For 10 crystals with the fluorite structure we give the Debye temperature and lattice parameter a. All values were computed with SevenNet-0 using SevenNet.

| crystal | elastic Debye temperature (K) | a (Å) |
|---|---|---|
| NiGe2 | 209 | 5.75 |
| NiSi2 | 310 | 5.44 |
| ZrO2 | 584 | 5.15 |
| CoRh2 | 206 | 5.63 |
| BaF2 | 287 | 6.27 |
| CdF2 | 252 | 5.48 |
| AuBi2 | 100 | 7.07 |
| CaF2 | 463 | 5.52 |
| SrCl2 | 244 | 7.05 |
| CoGe2 | 187 | 5.67 |

The Debye temperature tends to fall as the lattice parameter a rises. The tendency does not hold for BaF2 and CoRh2. Although BaF2 has the larger lattice parameter a of the two (6.27 Å, 5.63 Å), its Debye temperature of 287 K is higher than the 206 K of CoRh2. At 584 K, the Debye temperature of ZrO2 is the highest in the table. That of AuBi2, 100 K, is the lowest.